The table below gives the calculated density, band gap and mean nearest-neighbour distance of 11 crystals that contain oxygen, obtained with SCAN in VASP. These calculations say nothing about whether every crystal here can be made, and some are known only on paper.

| crystal | density (g/cm³) | band gap (eV) | mean nearest-neighbour distance (Å) |
|---|---|---|---|
| SrHf2CdO6 (Fm-3m) | 8.04 | 0.263 | 2.20 |
| SrTiAl2O6 (P4/mmm) | 4.86 | 0.520 | 1.96 |
| Li2TaNbO6 (R3) | 5.71 | 4.408 | 1.95 |
| PbO (rock salt) | 10.49 | 0.000 | 2.60 |
| MgSiO3 (Cmcm) | 4.14 | 6.028 | 1.84 |
| In2O3 (R-3c) | 7.24 | 1.715 | 2.13 |
| TiBiO3 (cubic perovskite) | 8.31 | 0.000 | 2.13 |
| LiLaO2 (R-3m) | 4.17 | 3.529 | 1.95 |
| Ca2TiPbO6 (Fm-3m) | 5.46 | 2.360 | 2.13 |
| TaNbO4 (P2_1/c) | 7.89 | 0.000 | 2.01 |
| AgNbO3 (P4mm) | 6.45 | 1.747 | 2.08 |

Of these crystals, PbO has the highest density, at 10.49 g/cm³, whilst MgSiO3 has the lowest density, at 4.14 g/cm³. On the whole, the density is lower where the band gap is larger. One exception is Li2TaNbO6, whose band gap of 4.408 eV is larger than the 0.520 eV of SrTiAl2O6, whilst its density, 5.71 g/cm³, is higher than 4.86 g/cm³.